Listed below are the minimum direct gaps of 15 crystals that contain tellurium, as obtained from calculations at the HSEsol level with VASP. Prior to these calculations, all structures were relaxed with PBEsol. The mean atomic mass requires no calculation of the kind reported here, since it is fixed by the chemical formula.

| crystal | structure | minimum direct gap (eV) | mean atomic mass (u) |
|---|---|---|---|
| ZnCdHgTe3 | P3m1 | 0.889 | 126.9 |
| Mg3Te2Se | P3m1 | 2.579 | 67.8 |
| RbBiTe2 | P6_3/mmc | 1.831 | 137.4 |
| CdHgTeSe | Pmm2 | 0.426 | 129.9 |
| CdTe | P6_3mc | 1.480 | 120.0 |
| ZnCdTe2 | R3m | 1.533 | 108.2 |
| Zn6Te3SeS2 | P31m | 1.249 | 76.5 |
| Zn2HgTe3 | P3m1 | 1.002 | 119.0 |
| MgHgTeSe | Pmm2 | 1.156 | 107.9 |
| HgCdTe2 | P-4m2 | 0.564 | 142.1 |
| BeTe | zinc blende | 4.469 | 68.3 |
| RbYTe2 | P6_3/mmc | 2.863 | 107.4 |
| Zn5TeS4 | I-4m2 | 2.178 | 58.3 |
| NaAlTe2 | I4/mcm | 1.957 | 76.3 |
| KLiTe | P4/nmm | 3.266 | 57.9 |

Among the crystals in the table, BeTe has the largest minimum direct gap, at 4.469 eV, and CdHgTeSe has the smallest minimum direct gap, at 0.426 eV. For most pairs of crystals in the table, the one with the larger minimum direct gap has the lower mean atomic mass. RbBiTe2 and Zn2HgTe3 go against this tendency. RbBiTe2 has the larger minimum direct gap of the two (1.831 eV against 1.002 eV). Yet its mean atomic mass is higher: 137.4 u against 119.0 u. Another departure is seen for CdTe relative to MgHgTeSe, where a larger minimum direct gap of 1.480 eV, against 1.156 eV, is accompanied by a mean atomic mass that is higher (120.0 u as opposed to 107.9 u for MgHgTeSe). Whether all of these crystals can actually be made is not shown by calculations of this kind, and some of them exist only on paper.